## Formation energies of crystals of four elements

For 14 crystals of four elements, the table gives the formation energies as calculated with r2SCAN+D3(BJ) in GPAW 26.7.0. Mean atomic masses are obtained from the formulas, independently of any calculation.

| crystal | mean atomic mass (u) | formation energy (eV/atom) |
|---|---|---|
| Tl2Pt4Bi3I3 (Cm) | 183.06 | -0.3434 |
| Nb2W2Te3Se5 (Pm) | 110.93 | -0.6028 |
| Ga4Hg4Se7S (P3m1) | 104.13 | -0.2363 |
| Sn4Te3Se3S2 (P3m1) | 96.56 | -0.3212 |
| YTaSe5S (Pm) | 87.10 | -1.0382 |
| ZrHf2Se3S3 (P3m1) | 86.81 | -1.7322 |
| HfTiSe3S (C2/m) | 82.56 | -1.5052 |
| SrSbSe2F (P4/nmm) | 77.26 | -1.9111 |
| W2Sn2SeS7 (Pm) | 75.71 | -0.4240 |
| Ga8Te2Se3S3 (Cm) | 71.63 | -0.6417 |
| Na2Ga2TeSe3 (P3m1) | 68.74 | -0.2463 |
| TiSn2Se3S3 (R3) | 68.71 | -0.7613 |
| As4TeSeS4 (Imm2) | 63.45 | -0.0289 |
| K2CaH2Br2 (P4/mmm) | 40.01 | -1.3951 |

The formation energy ranges from -1.9111 eV/atom for SrSbSe2F to -0.0289 eV/atom for As4TeSeS4. In this table, the formation energy and the mean atomic mass show no clear relation.